I ran r2SCAN calculations in the unnamed plane-wave code for 10 point defects in crystals that contain germanium, and the table collects the resulting maximum atomic spin moment and gap between filled and empty levels.

| crystal | crystal structure | defect | max. spin moment of an atom (μB) | gap between filled and empty levels (eV) |
|---|---|---|---|---|
| Si7Ge | Cm | close pair of Al dopants, cell of 32 atoms | 0.000 | 0.000 |
| Si3GeO8 | Immm | Si vacancy (site 1 of 2), cell of 47 atoms | 0.576 | 0.000 |
| Ti2Pt2SiGe | P-4m2 | Cu-doped, cell of 24 atoms | 0.149 | 0.000 |
| ZrTiGe2O8 | Immm | Zr vacancy, cell of 47 atoms | 0.780 | 0.000 |
| GeTe | R3m | 6.25% Cr | 3.978 | 0.000 |
| TiPtGe | half-Heusler | Ti-on-Pt antisite, cell of 48 atoms | 1.102 | 0.000 |
| Cd2SiGeO6 | R3 | Bi-doped, cell of 40 atoms | 0.136 | 0.000 |
| Cd2GeSnO6 | R3 | Sn vacancy, cell of 39 atoms | 0.549 | 0.000 |
| Si5GeN8 | I-4 | 10% Al | 0.066 | 0.000 |
| ZnCu2GeS4 | I-42m | 5% Cl | 0.196 | 0.331 |

Here the maximum atomic spin moment and the gap between filled and empty levels appear to go their own ways. The 5 crystals that contain silicon have a mean maximum atomic spin moment of 0.185 μB, the others one of 1.321 μB.